Listed below are the calculated band gap and mean nearest-neighbour distance of 6 crystals of space group P6_3/m. The calculations were done with PW91 in SIESTA. The column with the mean atomic mass contains no calculated values. These follow from the formula of each crystal.

| crystal | mean atomic mass (u) | band gap (eV) | mean nearest-neighbour distance (Å) |
|---|---|---|---|
| LaI3 | 129.9 | 2.25 | 3.336 |
| LaCl3 | 61.3 | 3.82 | 2.960 |
| Sr3InN3 | 60.0 | 0.37 | 2.357 |
| Sr3GaN3 | 53.5 | 0.59 | 2.213 |
| Sr3AlN3 | 47.4 | 0.54 | 2.166 |
| Si3N4 | 20.0 | 4.08 | 1.750 |

Among the crystals in the table, LaI3 has the largest mean nearest-neighbour distance (3.336 Å) and Si3N4 has the smallest mean nearest-neighbour distance (1.750 Å). The order of the crystals by mean nearest-neighbour distance matches their order by mean atomic mass in every case.